**Crystals of space group Pmmm that contain carbon: calculated lattice parameter a and lattice parameter b**

The lattice parameter a and lattice parameter b given here for 10 crystals of space group Pmmm that contain carbon are results of r2SCAN calculations run in GPAW.

```
crystal    a (Å)   b (Å)
ZrNb3C4    3.202  4.5273
HfTi3C4    3.187  4.8304
ZrHf3C4    3.297  4.6635
Ta3WC4     3.133  4.4413
Ta3VC4     3.117  4.4088
Ta3NbC4    3.159  4.4695
HfTi3C2N2  3.102  4.3484
TaNb3C4    3.164  4.4738
ZrTa3C4    3.193  4.5129
Zr2CN      3.290  4.6450
```

As a tendency, the lattice parameter b increases with the lattice parameter a. An exception appears when ZrNb3C4 is compared with HfTi3C4. With a lattice parameter a of 3.202 Å against 3.187 Å, ZrNb3C4 has the larger lattice parameter a, while its lattice parameter b (4.5273 Å) is smaller than that of HfTi3C4 (4.8304 Å). Of all entries, HfTi3C4 has the largest lattice parameter b (4.8304 Å) and HfTi3C2N2 the smallest lattice parameter b (4.3484 Å).